### Transverse speed of sound and elastic constant C44 across crystals of three elements, as calculated

Each of the 8 crystals of three elements in this table has its transverse speed of sound and elastic constant C44 from a MACE-MPA-0 calculation run in MACE.

```
crystal	transverse speed of sound (km/s)	C44 (GPa)
NbAlCo2 (P4/mmm)	3.39	87.5
Y4GaN5 (R-3m)	3.32	71.7
CdGeO3 (R-3c)	3.31	61.5
Hf3Sn3N8 (R-3m)	2.96	59.9
ThGaSi (I-4m2)	2.63	66.9
NiCuPt (P3m1)	2.33	59.5
In5SbAs4 (I-4m2)	1.90	28.2
Eu3In4Pd4 (I-43m)	1.34	18.3
```

The highest elastic constant C44 in the table belongs to NbAlCo2, at 87.5 GPa, and the lowest elastic constant C44 to Eu3In4Pd4, at 18.3 GPa. Crystals with a higher elastic constant C44 tend to have a higher transverse speed of sound as well. ThGaSi and CdGeO3 do not fit the pattern. The elastic constant C44 of ThGaSi, 66.9 GPa, is higher than that of CdGeO3, 61.5 GPa, but its transverse speed of sound is lower: 2.63 km/s versus 3.31 km/s.